Below are 6 crystals that contain silver. The volume per atom and maximum zone-centre phonon frequency without LO shift in the table come from LDA calculations run in ABINIT.

```
crystal     structure  volume per atom (Å³)  max. phonon at Γ, no LO shift (cm⁻¹)
MgAgBi   half-Heusler                  23.6                                   167
MgAg        CsCl type                  17.0                                   216
MgAgP    half-Heusler                  17.8                                   233
LiAgO    half-Heusler                  11.9                                   263
LiAgS    half-Heusler                  16.4                                   282
Li2AgGe         F-43m                  14.1                                   386
```

There is a tendency for the maximum zone-centre phonon frequency without LO shift to be lower where the volume per atom is larger. The trend breaks for MgAgP and MgAg. Although MgAgP has the larger volume per atom of the two (17.8 Å³ and 17.0 Å³), its maximum zone-centre phonon frequency without LO shift is higher, at 233 cm⁻¹ against 216 cm⁻¹. Averaged over the 3 entries that contain magnesium, the volume per atom is 19.5 Å³. The remaining crystals average 14.1 Å³.